## Data on density of states near the Fermi level, change in volume per atom and distance to the site's neighbours for point defects in crystals that contain yttrium

For 14 point defects in crystals that contain yttrium, the density of states near the Fermi level, change in volume per atom and distance to the site's neighbours were calculated with r2SCAN using VASP and are given below.

| crystal | crystal structure | defect | DOS within 0.4 eV of the Fermi level (states/eV per atom) | change in volume (%) | mean distance to neighbours (Å) |
|---|---|---|---|---|---|
| YSi3 | I4/mmm | 25% Hf | 0.4 | -3.29 | 2.9080 |
| YC2 | I4/mmm | Sc-doped, cell of 24 atoms | 0.3 | -2.00 | 2.5641 |
| Th3Y | Cu3Au type | Hf-doped, cell of 32 atoms | 1.5 | -1.25 | 3.5135 |
| YSn3 | Cu3Au type | 12.5% Hf | 0.5 | -0.94 | 3.2415 |
| YB6 | Pm-3m | 4.17% C | 0.1 | -0.74 | 1.6528 |
| Y4Ge3 | I-43d | 8.33% As | 0.5 | -0.42 | 3.0767 |
| YRu3B2 | P6/mmm | 25% Lu | 0.6 | -0.40 | 3.1212 |
| YOs2 | P6_3/mmc | 8.33% Ca | 0.9 | -0.04 | 3.1611 |
| YAs | rock salt | Ge-doped, cell of 32 atoms | 0.2 | 0.11 | 2.9097 |
| LaY3Se4 | Pm-3m | 25% Sr | 0.5 | 0.32 | 2.9162 |
| Y | fcc | La-doped, cell of 27 atoms | 1.6 | 0.42 | 3.6332 |
| YAuSn | P6_3mc | 16.7% Cd | 0.3 | 1.04 | 2.9996 |
| YIn3N4 | Pm-3m | 12.5% C | 0.3 | 1.22 | 2.3693 |
| YIr2Si2 | P4/nmm | 25% Zn | 0.5 | 2.48 | 2.5097 |

In most cases, the distance to the site's neighbours is larger where the density of states near the Fermi level is higher. Compared with YAuSn with 16.7% Cd, YIr2Si2 with 25% Zn has a higher density of states near the Fermi level, 0.5 states/eV per atom against 0.3 states/eV per atom, and nevertheless a smaller distance to the site's neighbours, 2.5097 Å against 2.9996 Å. At the extremes of density of states near the Fermi level lie La-doped Y, with 1.6 states/eV per atom, and YB6 with 4.17% C, with 0.1 states/eV per atom.